**Minimum optical phonon frequency, elastic constant C13, volume per atom and elastic constant C33 for crystals that contain cobalt**

These are my MACE-MPA-0 results from MACE 0.3.16 for 6 crystals that contain cobalt, listing the minimum optical phonon frequency, elastic constant C13, volume per atom and elastic constant C33 of each.

```
crystal        structure  min. optical phonon at Γ (cm⁻¹)  C13 (GPa)  volume per atom (Å³)  C33 (GPa)
Fe3CoPt             P4mm                               59     178.06                12.689        254
InCoNi2Sb           P3m1                               70      58.39                15.725        204
Fe3Co2Pt          P4/mmm                               85     199.10                12.540        239
MnCoNi2              R3m                              101      78.77                11.681        322
AlInFe2Co4          R-3m                              120     111.21                12.511        326
AlCoNi      half-Heusler                              191     117.30                13.883        149
```

For these entries the elastic constant C13 and the volume per atom look unrelated, at least without a clear trend one way or the other. I get the highest elastic constant C13 for Fe3Co2Pt, 199.10 GPa, and the lowest elastic constant C13 for InCoNi2Sb, 58.39 GPa.